For 11 crystals of space group P4/mmm I ran SevenNet-0 calculations in SevenNet 0.13.0. The table gives the resulting formation energy and mean nearest-neighbour distance. The mean atomic mass follows from the formula alone.

```
crystal,formation energy (eV/atom),mean nearest-neighbour distance (Å),mean atomic mass (u)
RbNaMgF4,-2.8734,2.2110,29.8
Sc2ZrPbO6,-2.5392,2.1532,48.4
Ca2GaAuO4,-1.7128,2.2066,51.4
ZrNbMo2N4,-0.7155,2.2070,54.0
Ca2TaTlO6,-2.2058,2.1664,56.1
Mn3Fe2Ni5,0.0141,2.4842,57.0
HfGeN2,-0.5364,2.2534,69.8
HfTiPb2O6,-2.4397,2.1666,73.7
Rb2IBr,-1.7013,3.7275,94.4
CaTe3,-0.8067,3.1714,105.7
AgAu2N,0.6975,2.1415,129.0
```

The mean nearest-neighbour distance and the formation energy show no clear connection here. The mean nearest-neighbour distance ranges from 2.1415 Å for AgAu2N to 3.7275 Å for Rb2IBr.